## Crystals of space group Pm: shear modulus and effective electron mass

Calculated shear modulus and effective electron mass of 7 crystals of space group Pm (PBE, VASP).

| crystal | shear modulus (GPa) | electron mass (mₑ) |
|---|---|---|
| Si5Ge3 | 57.81 | 0.2 |
| AlGaIn2N4 | 72.09 | 0.1 |
| Al2AsP | 43.31 | 0.3 |
| RbNaH2O2 | 5.85 | 0.5 |
| YGaH2O4 | 41.08 | 0.4 |
| Si2GeSnO8 | 134.56 | 0.3 |
| Al2GaInN4 | 92.54 | 0.2 |

On the whole, the shear modulus is lower where the effective electron mass is larger. Si2GeSnO8 is an exception: its effective electron mass is larger than that of Si5Ge3 (0.3 mₑ against 0.2 mₑ), yet its shear modulus is higher (134.56 GPa against 57.81 GPa). The largest effective electron mass belongs to RbNaH2O2, at 0.5 mₑ. The smallest effective electron mass belongs to AlGaIn2N4, at 0.1 mₑ.